The table lists the minimum direct gaps of 6 crystals of four elements, calculated with LDA+SOC in VASP 6.6.1. Before these calculations, the structures were relaxed with r2SCAN. Unlike the other columns, the mean atomic mass came from the formula rather than from the calculations.

| crystal | mean atomic mass (u) | minimum direct gap (eV) |
|---|---|---|
| CsKMgSe2 (P-4m2) | 70.85 | 1.47 |
| Ba2SiGeN4 (I-4) | 53.93 | 2.51 |
| Cd2SiGeN4 (I-4) | 47.70 | 1.71 |
| Sr2SiGeN4 (I-4) | 41.50 | 3.40 |
| Ca2SiGeN4 (I-4) | 29.61 | 3.69 |
| Mg2SiGeN4 (I-4) | 25.67 | 3.55 |

The mean atomic mass mostly fell as the minimum direct gap rose across the table. Against this, Ba2SiGeN4 had a larger minimum direct gap than Cd2SiGeN4 (2.51 eV and 1.71 eV), while its mean atomic mass was higher (53.93 u and 47.70 u).

The minimum direct gap was largest for Ca2SiGeN4, with 3.69 eV, and smallest for CsKMgSe2, with 1.47 eV. Replacing one element by the next in its group did not shift the minimum direct gap the same way each time, as Mg2SiGeN4 3.55 eV, Ca2SiGeN4 3.69 eV, Sr2SiGeN4 3.40 eV, Ba2SiGeN4 2.51 eV showed.